We consider 7 point defects in crystals that contain sulfur. Their maximum atomic spin moment and gap between filled and empty levels were computed in GPAW with local orbitals at the PBE level and are listed below.

| crystal | crystal structure | defect | max. spin moment of an atom (μB) | gap between filled and empty levels (eV) |
|---|---|---|---|---|
| MgZnSeS | P3m1 | 25% Fe | 3.26 | 0.000 |
| CdSbS2Cl | Pnma | 25% Se | 0.34 | 0.000 |
| BaPbS2O8 | Pmc2_1 | S vacancy (site 2 of 2), cell of 23 atoms | 0.60 | 0.364 |
| GaInS3 | Cm | 25% Cd | 0.30 | 0.272 |
| Mg2SnS4 | Pnma | Au-doped, cell of 28 atoms | 0.29 | 0.093 |
| HfSnS4 | Imma | P-doped, cell of 24 atoms | 0.26 | 0.213 |
| W2MoSe3S3 | – | 11.1% I, sheet | 0.58 | 0.339 |

In this table, the gap between filled and empty levels and the maximum atomic spin moment show no clear relation.